Below, 11 crystals that contain silver are compared by their volume per atom and density, each calculated with MACE-MPA-0 as implemented in MACE.

```
crystal       structure  volume per atom (Å³)  density (g/cm³)
TiAlAgTe4           I-4                 33.97              4.8
BaLiAgGeSe4         I-4                 26.76              5.0
Ag3PSe4          Pmn2_1                 25.84              5.4
NbAg3Te3Se         Ima2                 33.13              5.5
InAgTeSe     I2_12_12_1                 32.04              5.6
GdAl3Ag            I4mm                 20.07              5.7
Sc2AlAg5           R-3m                 18.50              7.4
In2AgAuO4         P-6m2                 15.57              8.0
LiAg3Ir2O6         C2/m                 13.10              8.6
In3AgAu              C2                 23.65              9.1
AgRu            WC type                 15.71             11.0
```

The density spans from 4.8 g/cm³ for TiAlAgTe4 up to 11.0 g/cm³ for AgRu. Looking down the table, the crystals with a higher density mostly show a smaller volume per atom.

Not every crystal follows this pattern. Compare NbAg3Te3Se and BaLiAgGeSe4, whose density values are 5.5 g/cm³ and 5.0 g/cm³, respectively. Although the density of NbAg3Te3Se is higher, its volume per atom (33.13 Å³) is larger than that of BaLiAgGeSe4 (26.76 Å³). The larger volume per atom of NbAg3Te3Se would on its own make it less dense than BaLiAgGeSe4. What tips the balance is atomic mass: the atoms of NbAg3Te3Se weigh 109.8 u on average, against 80.1 u for BaLiAgGeSe4. With density given by mean atomic mass over volume per atom, that difference accounts for the result. Taken as a group, the 4 crystals that contain selenium show a mean density of 5.4 g/cm³. For the remaining crystals the mean is 7.8 g/cm³.